# Crystals of four elements compared by minimum direct gap and mean nearest-neighbour distance

I calculated the minimum direct gap and mean nearest-neighbour distance for 9 crystals of four elements with PBE, using VASP, and put the results in the table below. The mean atomic mass doesn't come out of the calculations at all. It is fixed by the formula.

| crystal | structure | minimum direct gap (eV) | mean nearest-neighbour distance (Å) | mean atomic mass (u) |
|---|---|---|---|---|
| Y3SiBrN4 | P-43m | 2.15 | 2.126 | 47.9 |
| ScSb3Te3Se3 | Cm | 0.89 | 2.746 | 103.0 |
| Zr2HfSiO8 | Amm2 | 3.60 | 1.923 | 43.1 |
| Al3GaIn4N8 | Cm | 0.71 | 1.986 | 45.1 |
| Cd3PbTe2Se2 | Pm | 1.01 | 2.772 | 119.7 |
| Sr2MgTeO6 | Fm-3m | 2.24 | 2.131 | 42.3 |
| LaSc2GaO6 | R3 | 4.34 | 2.069 | 39.5 |
| ZnSnAsP | I2_12_12_1 | 0.17 | 2.469 | 72.5 |
| Mg8Te3Se4S | P3m1 | 1.53 | 2.620 | 57.8 |

As a rule, a higher mean atomic mass goes along with a smaller minimum direct gap in this table, though it doesn't hold for every pair. It doesn't hold for Cd3PbTe2Se2 and Al3GaIn4N8. With 119.7 u against 45.1 u, Cd3PbTe2Se2 has the higher mean atomic mass of the two, yet its minimum direct gap (1.01 eV) is larger than that of Al3GaIn4N8 (0.71 eV). Averaged over the 3 crystals that contain oxygen, the minimum direct gap is 3.39 eV, compared with 1.08 eV for the others. The minimum direct gap ranges from 0.17 eV for ZnSnAsP up to 4.34 eV for LaSc2GaO6.